Crystals of space group Pmmm that contain gold, lattice parameter a and minimum optical phonon frequency

Calculated with MACE-MPA-0 in MACE 0.3.16, the lattice parameter a and minimum optical phonon frequency of 9 crystals of space group Pmmm that contain gold are listed here.

```json
[
  {"crystal": "LiTa2Au", "a (Å)": 2.7998, "min. optical phonon at Γ (cm⁻¹)": 35.41},
  {"crystal": "Ta2AgAu", "a (Å)": 2.8370, "min. optical phonon at Γ (cm⁻¹)": 70.79},
  {"crystal": "Ta2CuAu", "a (Å)": 2.8406, "min. optical phonon at Γ (cm⁻¹)": 78.09},
  {"crystal": "Ta2AuPd", "a (Å)": 2.8430, "min. optical phonon at Γ (cm⁻¹)": 81.04},
  {"crystal": "MgTa2Au", "a (Å)": 2.8643, "min. optical phonon at Γ (cm⁻¹)": 44.58},
  {"crystal": "AlCu2Au", "a (Å)": 2.9614, "min. optical phonon at Γ (cm⁻¹)": 103.34},
  {"crystal": "Mn2Ni4AuPd", "a (Å)": 3.7118, "min. optical phonon at Γ (cm⁻¹)": 90.52},
  {"crystal": "AlAuPt10P2", "a (Å)": 3.9035, "min. optical phonon at Γ (cm⁻¹)": 51.08},
  {"crystal": "Ba2LaAu3O7", "a (Å)": 4.0390, "min. optical phonon at Γ (cm⁻¹)": -176.01}
]
```

The highest minimum optical phonon frequency is that of AlCu2Au, at 103.34 cm⁻¹, and the lowest is that of Ba2LaAu3O7, at -176.01 cm⁻¹. Across these crystals, lattice parameter a and minimum optical phonon frequency appear unrelated.

As usual, negative values in the phonon table mark imaginary frequencies, so the structure is not stable in its present form.